**Minimum direct gap and ionisation energy across sheets that contain selenium**

Calculations with rev-vdW-DF2 in CP2K supplied the minimum direct gap and ionisation energy for the 12 sheets that contain selenium listed here. Relaxation of the crystal structures preceded these calculations and was carried out with PBE+D3(BJ).

| crystal | form | minimum direct gap (eV) | ionisation energy (eV) |
|---|---|---|---|
| ReSeS | 2 layers | 1.31 | 5.323 |
| ZrHf2Se2S4 | 2 layers | 0.89 | 6.108 |
| GaSe | 4 layers | 0.99 | 5.329 |
| PtSe2 | 2 layers | 0.79 | 4.933 |
| In3Se2S | 2 layers | 1.11 | 5.828 |
| ZrSe3 | single layer | 0.51 | 5.438 |
| ZrHf2Se6 | single layer | 0.57 | 5.732 |
| PtSnSe4 | single layer | 1.28 | 5.645 |
| As2Se3 | single layer | 0.95 | 5.259 |
| SrSbSe3 | single layer | 1.58 | 6.147 |
| WSe2 | 4 layers | 1.61 | 4.945 |
| Bi5SbTe8Se | 2 layers | 0.50 | 4.959 |

Within this set, ionisation energy and minimum direct gap vary without an evident link. The 3 crystals that contain zirconium have a mean minimum direct gap of 0.66 eV, the others one of 1.12 eV. A close match in ionisation energy does not guarantee a close match in minimum direct gap. WSe2 and Bi5SbTe8Se lie at 4.945 eV and 4.959 eV in the one, yet at 1.61 eV and 0.50 eV in the other. The largest minimum direct gap in the table belongs to WSe2 (1.61 eV), the smallest to Bi5SbTe8Se (0.50 eV).